Films with (11-20) faces: ionisation energy, surface energy, band gap and electron affinity

This table gathers calculated ionisation energy, surface energy, band gap and electron affinity for 9 films with (11-20) faces. The calculations were done in GPAW with r2SCAN.

```
crystal           crystal structure   film  ionisation energy (eV)  surface energy (J/m²)  band gap (eV)  electron affinity (eV)
YTlS2(11-20)                   R-3m  7.9 Å                     4.9                   0.70          2.143                     2.8
Tl3AsSe3(11-20)                 R3m  4.9 Å                     4.7                   0.23          2.052                     2.6
NaBeAs(11-20)              P6_3/mmc  9.6 Å                     4.8                   0.91          1.944                     2.8
CdHgS2(11-20)                   R3m  8.3 Å                     6.0                   0.34          1.491                     4.5
CaBe2As2(11-20)               P-3m1  5.8 Å                     4.4                   0.77          1.119                     3.2
SrAl2GaAs(11-20)               P3m1  4.2 Å                     4.0                   0.66          0.901                     3.1
B3SbAs2(11-20)                 P3m1  7.0 Å                     5.2                   1.32          0.597                     4.6
CaAgAs(11-20)              P6_3/mmc  8.8 Å                     4.0                   0.89          0.488                     3.5
Al3SbAs2(11-20)                P3m1  6.2 Å                     5.4                   0.77          0.433                     4.9
```

Crystals with a larger electron affinity mostly have a smaller band gap. CdHgS2(11-20) and SrAl2GaAs(11-20) go against this. Although CdHgS2(11-20) has the larger electron affinity of the two, 4.5 eV against 3.1 eV, its band gap is larger, 1.491 eV against 0.901 eV. The largest band gap belongs to YTlS2(11-20) (2.143 eV). The smallest band gap belongs to Al3SbAs2(11-20) (0.433 eV).